## Crystals that contain aluminium, minimum direct gaps

This table lists the minimum direct gaps of 10 crystals that contain aluminium, which I calculated with PBE in GPAW 26.7.0. Note on the mean atomic mass: it is derived from the formula, not from the calculations.

| crystal | minimum direct gap (eV) | mean atomic mass (u) |
|---|---|---|
| AlF3 (ReO3 type) | 8.11 | 21 |
| ScAl2InO6 (P2_1/c) | 1.95 | 31 |
| Al3GaS6 (R3) | 2.03 | 34 |
| Y3Al2BN6 (P3m1) | 1.91 | 35 |
| KScTaAlO6 (P4mm) | 2.50 | 39 |
| AlTlH4 (C2/c) | 1.49 | 39 |
| Ca2NbAlS6 (R3) | 1.35 | 39 |
| Al3BAs4 (Cm) | 0.31 | 49 |
| AlGa2InSe6 (Cm) | 0.47 | 76 |
| Ba3AlAs3 (Cmce) | 0.71 | 95 |

The minimum direct gap ranges from 0.31 eV for Al3BAs4 up to 8.11 eV for AlF3. The mean atomic mass and the minimum direct gap tend to run against each other: where the mean atomic mass is higher, the minimum direct gap is mostly smaller. Against this tendency, the minimum direct gap of KScTaAlO6 (2.50 eV) is larger than that of ScAl2InO6 (1.95 eV), although KScTaAlO6 has a higher mean atomic mass (39 u against 31 u). I see the same kind of exception for Ba3AlAs3 and Al3BAs4. With 95 u, Ba3AlAs3 has a higher mean atomic mass than Al3BAs4 with 49 u, but its minimum direct gap of 0.71 eV is larger than the 0.31 eV of Al3BAs4.